# Elastic constant C33, elastic constant C13, elastic constant C12 and mean nearest-neighbour distance of crystals of space group P6/mmm

Below are 11 crystals of space group P6/mmm. For each, elastic constant C33, elastic constant C13, elastic constant C12 and mean nearest-neighbour distance were calculated with SevenNet-0, using SevenNet.

```
crystal   C33 (GPa)  C13 (GPa)  C12 (GPa)  mean nearest-neighbour distance (Å)
RbSrAu10        148         72       56.4                                2.935
ScTi6Sn6        127         66       78.7                                2.899
LiGa2            48         28       45.9                                2.693
CdFe            127          7       55.4                                2.681
SrLaCu10        165         72       70.1                                2.609
Zn4CuRu         147         88      120.2                                2.516
Mn3CdGe2        218         68       47.9                                2.513
NbFe6Si6        366        128      168.6                                2.396
SrPt6B2         302        106      123.4                                2.269
ThCu2H2         159        106       98.2                                2.105
TaB2            434        202      267.1                                2.011
```

Where the elastic constant C13 is higher, the mean nearest-neighbour distance is mostly smaller. RbSrAu10 and CdFe break the trend. The elastic constant C13 is higher for RbSrAu10 (72 GPa) than for CdFe (7 GPa). The mean nearest-neighbour distance is larger for RbSrAu10 (2.935 Å) than for CdFe (2.681 Å). RbSrAu10 has the largest mean nearest-neighbour distance in the table, 2.935 Å. The smallest mean nearest-neighbour distance belongs to TaB2, with 2.011 Å.